**Notes on bulk modulus and minimum direct gap in crystals that contain indium**

Calculated bulk modulus and minimum direct gap for 11 crystals that contain indium (rev-vdW-DF2, VASP). Mean atomic masses were taken from the formulae and are not outputs of the runs.

| crystal | bulk modulus (GPa) | minimum direct gap (eV) | mean atomic mass (u) |
|---|---|---|---|
| GaIn3S4 (Cm) | 30.10 | 0.67 | 67.80 |
| In2BrCl (Amm2) | 17.66 | 1.40 | 86.25 |
| In2SeS (Cm) | 30.93 | 1.22 | 85.17 |
| InSiTe3 (P-31m) | 26.52 | 0.57 | 105.14 |
| InPO3 (R3m) | 86.43 | 1.10 | 38.76 |
| GaInS2 (Cm) | 33.22 | 1.69 | 62.17 |
| InSe (R3m) | 25.77 | 0.16 | 96.90 |
| Mg2In2Te2S3 (P-3m1) | 32.12 | 1.26 | 69.96 |
| InI (Cmcm) | 16.20 | 1.24 | 120.86 |
| InS (R-3m) | 29.34 | 0.59 | 73.44 |
| GaInSe2 (R3m) | 27.13 | 0.20 | 85.62 |

Most crystals with a higher bulk modulus have a lower mean atomic mass, but the trend is not strict. InSiTe3 goes against this: its bulk modulus is higher than that of In2BrCl (26.52 GPa against 17.66 GPa), yet its mean atomic mass of 105.14 u is higher than the 86.25 u of In2BrCl. Range of bulk modulus: from 16.20 GPa for InI up to 86.43 GPa for InPO3.